The table gives calculated band gaps for 8 crystals that contain gallium. The calculations were done in VASP 6.6.1 at the mBJ level. Before these calculations, the crystal structures had been relaxed with PBEsol. The mean atomic mass column is simply worked out from each formula.

| crystal | mean atomic mass (u) | band gap (eV) |
|---|---|---|
| GaPO4 (C222_1) | 27 | 7.641 |
| GaBAsN (Cm) | 42 | 1.625 |
| AlGa2P3 (Imm2) | 43 | 2.429 |
| Y3Al2GaIn2N8 (Cm) | 46 | 2.214 |
| Y2GaInO6 (P-6m2) | 46 | 4.231 |
| Sr2GaSbO6 (P4/mbm) | 46 | 2.203 |
| Al3GaSb4 (Amm2) | 80 | 1.125 |
| GaInAs2 (P-4m2) | 84 | 0.863 |

Of all the crystals in the table, GaPO4 has the largest band gap (7.641 eV) and GaInAs2 the smallest (0.863 eV). When we compare the mean atomic mass with the band gap, we see that a higher mean atomic mass usually comes with a smaller band gap.

Y2GaInO6 and GaBAsN depart from this pattern. The mean atomic mass is higher for Y2GaInO6 (46 u) than for GaBAsN (42 u), yet the band gap of Y2GaInO6, at 4.231 eV, is larger than the 1.625 eV found for GaBAsN. The 3 crystals that contain oxygen have a mean band gap of 4.692 eV, compared with 1.651 eV for the others.